This table covers 6 crystals of space group I422 that contain tin. For each crystal it gives the lattice parameter c, volume per atom and formation energy. The values come from calculations with SevenNet-0, run in SevenNet 0.13.0.

```json
[
  {"crystal": "MnRuSn4", "c (Å)": 5.740, "volume per atom (Å³)": 20.4, "formation energy (eV/atom)": -0.1180},
  {"crystal": "MnCoSn4", "c (Å)": 5.460, "volume per atom (Å³)": 19.4, "formation energy (eV/atom)": -0.0427},
  {"crystal": "SrCaCo8Sn4", "c (Å)": 7.761, "volume per atom (Å³)": 17.0, "formation energy (eV/atom)": -0.1214},
  {"crystal": "SrCaPd8Sn4", "c (Å)": 8.493, "volume per atom (Å³)": 20.5, "formation energy (eV/atom)": -0.6926},
  {"crystal": "SrCaNi8Sn4", "c (Å)": 7.795, "volume per atom (Å³)": 17.0, "formation energy (eV/atom)": -0.3490},
  {"crystal": "MnFeSn4", "c (Å)": 5.382, "volume per atom (Å³)": 19.2, "formation energy (eV/atom)": -0.0179}
]
```

The order by formation energy is the exact reverse of the order by lattice parameter c. The mean lattice parameter c is 8.016 Å for the 3 crystals that contain calcium. It is 5.527 Å for all other crystals.